The lattice parameter c, volume per atom and maximum zone-centre phonon frequency without LO shift of crystals with the rutile structure

In this section we look at 8 crystals with the rutile structure, whose lattice parameter c, volume per atom and maximum zone-centre phonon frequency without LO shift were calculated with CHGNet 0.3.0 in the chgnet package and are given in the table below.

| crystal | c (Å) | volume per atom (Å³) | max. phonon at Γ, no LO shift (cm⁻¹) |
|---|---|---|---|
| SiO2 | 2.698 | 8.04 | 875.4 |
| GeO2 | 2.906 | 9.74 | 766.3 |
| TiO2 | 2.967 | 10.69 | 796.8 |
| MgF2 | 3.082 | 11.30 | 458.6 |
| SnO2 | 3.233 | 12.59 | 661.2 |
| HfO2 | 3.221 | 12.72 | 762.8 |
| TiS2 | 3.437 | 19.45 | 382.3 |
| TiSe2 | 3.650 | 23.14 | 218.2 |

The maximum zone-centre phonon frequency without LO shift ranges from 218.2 cm⁻¹ for TiSe2 up to 875.4 cm⁻¹ for SiO2. On the whole, crystals with a larger lattice parameter c tend to have a lower maximum zone-centre phonon frequency without LO shift, although the trend is not without exceptions.

The tendency does not hold for TiO2 and GeO2. With a larger lattice parameter c (2.967 Å against 2.906 Å), TiO2 still has a higher maximum zone-centre phonon frequency without LO shift (796.8 cm⁻¹ against 766.3 cm⁻¹). If we separate out the 5 crystals that contain oxygen, their mean maximum zone-centre phonon frequency without LO shift comes to 772.5 cm⁻¹, compared with 353.0 cm⁻¹ for the others. Consider TiO2 796.8 cm⁻¹, TiS2 382.3 cm⁻¹, TiSe2 218.2 cm⁻¹. Here one element moves down its group of the periodic table, and the maximum zone-centre phonon frequency without LO shift drops steadily from one member to the next.